## Crystals that contain molybdenum, computed transverse speed of sound, elastic constant C13 and formation energy

10 crystals that contain molybdenum are listed below with their transverse speed of sound, elastic constant C13 and formation energy. All values were calculated with MACE-MPA-0 in MACE 0.3.16.

```
crystal,transverse speed of sound (km/s),C13 (GPa),formation energy (eV/atom)
Nb2V2MoC5 (R-3m),4.80,247.6,-0.34
Ti3Al2MoN2 (P3m1),4.67,120.0,-0.99
TaW2MoN4 (P-3m1),3.60,257.9,-0.43
CrMoN (P4/nmm),3.29,170.0,-0.31
HfMoN2 (P-3m1),3.23,211.1,-0.81
Nb2WMo2 (I4/mmm),2.78,161.3,-0.09
TaNbMo (P3m1),2.16,209.5,-0.08
Ni4WMo3 (P-6m2),1.98,194.6,0.15
NiMo2 (I4/mcm),1.88,197.1,0.06
MoPb2 (P6_222),1.57,69.4,0.75
```

Range of the formation energy: from -0.99 eV/atom for Ti3Al2MoN2 to 0.75 eV/atom for MoPb2. Where the formation energy is higher, the transverse speed of sound is usually lower. Nb2V2MoC5 has a higher formation energy than HfMoN2 (-0.34 eV/atom against -0.81 eV/atom). Its transverse speed of sound is nevertheless higher: 4.80 km/s against 3.23 km/s. Averaged over the 4 crystals that contain nitrogen, the formation energy is -0.64 eV/atom. Averaged over the others, it is 0.07 eV/atom.